The following work function and density of states near the Fermi level of 10 films that contain titanium come from calculations I ran in SIESTA with PBEsol. I took the structures from an earlier relaxation at the PBE level.

```
crystal          crystal structure    film  work function (eV)  DOS within 0.2 eV of the Fermi level (states/eV per atom)
TiNbMo2(010)                  Imm2   6.7 Å               4.240                                                      1.360
TiNbSi2(100)                  Immm   3.6 Å               3.338                                                      1.135
TiSi(010)                     Cmmm   8.4 Å               3.370                                                      0.903
TiMnSbAs(11-20)               P3m1   5.6 Å               4.225                                                      0.748
TiNbRu2(110)                P4/mmm   8.7 Å               4.222                                                      0.743
Ti4Al2CN(10-10)              P-3m1  10.5 Å               3.247                                                      0.717
TiGe2(010)                    Fddd  10.8 Å               4.465                                                      0.539
TiVSi4(010)                   Amm2   7.0 Å               4.348                                                      0.526
Ti3CN2(10-10)                P-3m1   5.2 Å               3.519                                                      0.504
ZrTiNbN3(010)                 Imm2   4.4 Å               2.413                                                      0.473
```

I find the largest value of work function for TiGe2(010), 4.465 eV, and the smallest for ZrTiNbN3(010), 2.413 eV. Sorting by work function does not bring the density of states near the Fermi level into any clear order. Among the 3 entries that contain nitrogen, the work function averages 3.060 eV. The remaining crystals average 4.030 eV.